## Computed maximum shift of a host atom, gap between filled and empty levels and outward shift of the neighbours of point defects in crystals that contain tin

For 20 point defects in crystals that contain tin, maximum shift of a host atom, gap between filled and empty levels and outward shift of the neighbours were calculated with r2SCAN in VASP 6.6.1. The table sums up what came out.

| crystal | crystal structure | defect | max. shift of a host atom (Å) | gap between filled and empty levels (eV) | mean outward shift of neighbours (Å) |
|---|---|---|---|---|---|
| Hf2Sn2SeS7 | Cm | S vacancy (site 4 of 5), cell of 23 atoms | 0.4 | 0.0 | 0.229 |
| Al2SnPbO6 | R3 | Sn vacancy, cell of 39 atoms | 0.4 | 0.4 | 0.218 |
| Si5SnC6 | Cm | Si-on-C antisite (site 1 of 6), cell of 24 atoms | 0.3 | 0.1 | 0.212 |
| Si3Sn3N8 | C2 | N vacancy (site 1 of 4), cell of 27 atoms | 0.4 | 0.4 | 0.132 |
| Hf2Sn2TeS7 | Cm | S vacancy (site 3 of 5), cell of 23 atoms | 0.5 | 0.6 | 0.114 |
| Si3Ge2SnN8 | Pm | N vacancy (site 6 of 8), cell of 27 atoms | 0.6 | 0.0 | 0.075 |
| PbSnS2 | Amm2 | S-on-Pb antisite, cell of 24 atoms | 0.2 | 0.1 | 0.061 |
| Sn3TeSe2 | Immm | Sn vacancy (site 2 of 2), cell of 29 atoms | 0.2 | 0.0 | 0.054 |
| Sn2Pb3Te4Se | R3m | Se-on-Sn antisite (site 2 of 2), cell of 30 atoms | 0.2 | 0.3 | 0.041 |
| SnS2 | Fd-3m | Sn-on-S antisite, cell of 24 atoms | 0.5 | 0.1 | 0.017 |
| ZrSnS4 | Pc | S-on-Sn antisite, cell of 24 atoms | 0.3 | 0.9 | 0.012 |
| Sn3N4 | Fd-3m | N vacancy, cell of 27 atoms | 0.1 | 0.0 | -0.003 |
| Si2GeSnO8 | Pm | O vacancy (site 7 of 8), cell of 47 atoms | 0.2 | 3.4 | -0.043 |
| Zr2Sn2Se3S5 | Cm | Se-on-Sn antisite (next to 4 S and 2 Se), cell of 24 atoms | 0.1 | 0.3 | -0.054 |
| GeSn2Te2Se | P3m1 | Ge-on-Sn antisite (next to 6 Te), cell of 24 atoms | 0.1 | 0.5 | -0.065 |
| GeSn3O8 | Immm | Ge-on-Sn antisite (site 2 of 2), cell of 24 atoms | 0.1 | 1.4 | -0.096 |
| SiGe2SnO8 | Cmmm | O vacancy (next to 2 Ge and 1 Sn), cell of 23 atoms | 0.7 | 2.5 | -0.174 |
| SiGeSn2O8 | C2 | Ge-on-Sn antisite, cell of 24 atoms | 0.2 | 3.5 | -0.197 |
| Ge4SnTe4S | R3m | Te vacancy (site 4 of 4), cell of 29 atoms | 0.5 | 0.0 | -0.219 |
| Si10Ge12SnPb | P1 | Si vacancy (site 5 of 10), cell of 23 atoms | 0.4 | 0.0 | -0.281 |

The S vacancy in Hf2Sn2SeS7 comes out on top for outward shift of the neighbours with 0.229 Å, while the Si vacancy in Si10Ge12SnPb sits at the bottom with -0.281 Å. Knowing the outward shift of the neighbours of a crystal here tells you little about its gap between filled and empty levels. Taking the 8 crystals that contain germanium as one group, their mean outward shift of the neighbours is -0.125 Å, while the rest of the table averages 0.086 Å.